### Densities of states near the Fermi level of crystals that contain vanadium

We used VASP 6.6.1 with AM05 to calculate the densities of states near the Fermi level of 12 crystals that contain vanadium. The table shows what came out. All crystal structures come from an earlier relaxation with PBEsol. The mean atomic mass column is simply worked out from each formula.

| crystal | structure | DOS within 0.2 eV of the Fermi level (states/eV per atom) | mean atomic mass (u) |
|---|---|---|---|
| VSiC2 | P6_3mc | 0.542 | 26 |
| VO2 | rutile | 0.525 | 28 |
| VC | rock salt | 0.550 | 31 |
| NbVO4 | Cmmm | 0.577 | 35 |
| TiVSi3Ge | C2 | 0.338 | 43 |
| V3Al | Pm-3n | 1.802 | 45 |
| VWO5 | I4mm | 0.312 | 45 |
| VMnAs2 | P-3m1 | 0.809 | 64 |
| Ti2VMn4W | R-3m | 0.645 | 69 |
| ScVCd | I4mm | 0.771 | 69 |
| VW3N4 | P3m1 | 0.743 | 82 |
| HfV2 | cubic Laves | 2.138 | 93 |

Of all the crystals in the table, HfV2 has the highest density of states near the Fermi level (2.138 states/eV per atom) and VWO5 the lowest (0.312 states/eV per atom). When we compare the mean atomic mass with the density of states near the Fermi level, we see that a higher mean atomic mass usually comes with a higher density of states near the Fermi level. This does not hold for VWO5 and VC, though: the mean atomic mass of VWO5 is higher (45 u compared with 31 u), yet its density of states near the Fermi level is lower than that of VC (0.312 states/eV per atom compared with 0.550 states/eV per atom).